**Computed mean nearest-neighbour distance and density of states near the Fermi level for crystals that contain osmium**

The table below lists the mean nearest-neighbour distance and density of states near the Fermi level of 7 crystals that contain osmium, as calculated with PBE in VASP. The mean atomic mass listed in the table is obtained from the formula and not from the calculations.

```
crystal             mean nearest-neighbour distance (Å)  mean atomic mass (u)  DOS within 0.2 eV of the Fermi level (states/eV per atom)
Os3Si (Fm-3m)                                     2.639                 149.7                                                        1.4
Ti2MnOs (Heusler)                                 2.636                  85.2                                                        0.7
Li2FeOsN6 (R-3)                                   1.914                  34.4                                                        0.6
Sr2FeOsO6 (P4/mmm)                                2.120                  51.7                                                        0.4
Zn4GaAuOs2 (R-3m)                                 2.642                 113.6                                                        0.4
OsB2 (Pmmn)                                       1.940                  70.6                                                        0.2
OsWP4 (Cm)                                        2.267                  83.0                                                        0.2
```

At 2.642 Å, the mean nearest-neighbour distance of Zn4GaAuOs2 is the largest in this set. That of Li2FeOsN6, at 1.914 Å, is the smallest. The data indicate that mean nearest-neighbour distance and mean atomic mass tend to increase together. A larger mean nearest-neighbour distance is mostly accompanied by a higher mean atomic mass. One exception is Sr2FeOsO6, compared with OsB2. Although the mean nearest-neighbour distance of Sr2FeOsO6 is larger (2.120 Å against 1.940 Å), its mean atomic mass (51.7 u) is lower than that of OsB2 (70.6 u). Despite closely similar values of mean nearest-neighbour distance (2.639 Å for Os3Si, 2.636 Å for Ti2MnOs), the mean atomic mass is 149.7 u for Os3Si and 85.2 u for Ti2MnOs.